### Computed lattice parameter a and maximum zone-centre phonon frequency without LO shift for a set of crystals of space group P3m1 that contain tellurium

This section collects the lattice parameter a and maximum zone-centre phonon frequency without LO shift of 9 crystals of space group P3m1 that contain tellurium. Every value was obtained from PBE+D3(BJ) calculations carried out in the unnamed code.

| crystal | a (Å) | max. phonon at Γ, no LO shift (cm⁻¹) |
|---|---|---|
| WMoTe2S2 | 3.3189 | 414.2 |
| ScInTe3 | 4.2940 | 287.9 |
| W4TeSe7 | 3.3053 | 303.1 |
| Ga4Te2SeS | 3.9019 | 294.3 |
| Zr2Te3Se | 3.8134 | 232.8 |
| ScAlTe3 | 4.0851 | 306.5 |
| Mo2TeSe2S | 3.2983 | 424.2 |
| ScGaTe3 | 4.1013 | 298.1 |
| NbWTeS3 | 3.2301 | 418.9 |

In these crystals, a higher maximum zone-centre phonon frequency without LO shift generally goes along with a smaller lattice parameter a. The trend does not hold for every pair. For ScGaTe3 the maximum zone-centre phonon frequency without LO shift is 298.1 cm⁻¹, higher than the 232.8 cm⁻¹ of Zr2Te3Se, but the lattice parameter a of ScGaTe3 is 4.1013 Å, which is larger than the 3.8134 Å found for Zr2Te3Se. Some of these crystals exist only on paper, and calculations of this kind do not reveal whether they can be made.